The table below lists the gap between filled and empty levels and outward shift of the neighbours of 9 point defects in crystals that contain sulfur. All values were calculated with PBEsol in the unnamed plane-wave code.

```
crystal      crystal structure                                                      defect  gap between filled and empty levels (eV)  mean outward shift of neighbours (Å)
Pb8Te4Se3S                C2/m            S-on-Se antisite (site 1 of 2), cell of 32 atoms                                     0.426                                -0.058
Pb7Te2S5                  C2/m                  Pb vacancy (next to 6 S), cell of 27 atoms                                     0.000                                 0.137
Sn4Pb2Se3S3                 Pm  Se-on-Pb antisite (next to 5 S and 1 Se), cell of 24 atoms                                     0.000                                 0.097
Na6S5O                    P31m                   S vacancy (site 2 of 3), cell of 35 atoms                                     1.177                                -1.221
Sn3Se5S                      –           Se vacancy (site 1 of 5), sheet, cell of 26 atoms                                     0.423                                 0.120
Zn2Cd2SeS3                 R3m                  S vacancy (next to 4 Cd), cell of 31 atoms                                     1.147                                -0.381
ZnS                     P6_3mc                   S vacancy (site 1 of 2), cell of 31 atoms                                     1.652                                -0.214
CuIrGeS4                  Imma   S vacancy (next to 1 Cu, 1 Ge and 2 Ir), cell of 27 atoms                                     0.508                                 0.050
PtSnTeSe2S                   –                         Te vacancy, sheet, cell of 35 atoms                                     0.518                                 0.102
```

On average, the gap between filled and empty levels is 0.142 eV for the 3 crystals that contain lead and 0.904 eV for the remaining ones. As a general tendency, the outward shift of the neighbours is smaller where the gap between filled and empty levels is larger. The trend is not followed by the Te vacancy in PtSnTeSe2S and the S-on-Se antisite in Pb8Te4Se3S. The gap between filled and empty levels of the Te vacancy in PtSnTeSe2S is larger (0.518 eV, against 0.426 eV for the S-on-Se antisite in Pb8Te4Se3S), while the outward shift of the neighbours of the Te vacancy in PtSnTeSe2S, at 0.102 Å, is larger than the -0.058 Å of the S-on-Se antisite in Pb8Te4Se3S.